**Calculated density and volume per atom of crystals that contain nickel**

This table holds the density and volume per atom for 10 crystals that contain nickel. None of it is measured: the numbers were computed with PET-OMat-S, using UPET. Calculations of this kind do not tell us whether all of these crystals can be made, and some of them exist only on paper.

| crystal | density (g/cm³) | volume per atom (Å³) |
|---|---|---|
| MgCo4NiO8 (F-43m) | 5.509 | 9.618 |
| MnFeNi2 (I4/mmm) | 8.393 | 11.285 |
| CoNiSi2 (Pmc2_1) | 6.055 | 11.916 |
| InNi4Ge (P-6m2) | 9.032 | 12.938 |
| V2Ni5Pd5 (Pmmm) | 9.847 | 13.033 |
| Al3NiW (I4mm) | 7.579 | 14.174 |
| NbNi2PtSi4 (Pm) | 7.464 | 14.398 |
| NiAu (R-3m) | 14.614 | 14.525 |
| MnNiTeSe (P3m1) | 7.075 | 18.787 |
| ZrNiSn (half-Heusler) | 7.720 | 19.260 |

No crystal in the table has a volume per atom above that of ZrNiSn (19.260 Å³) or below that of MgCo4NiO8 (9.618 Å³). In this table, the density and the volume per atom show no clear relation to each other. Mean atomic mass divided by volume per atom gives the density. If the mass is in u and the volume in Å³, multiply by 1.6605 to convert to g/cm³. For Al3NiW the density is 7.579 g/cm³ and the volume per atom is 14.174 Å³. For ZrNiSn the density is almost the same, 7.720 g/cm³, but the volume per atom is 19.260 Å³.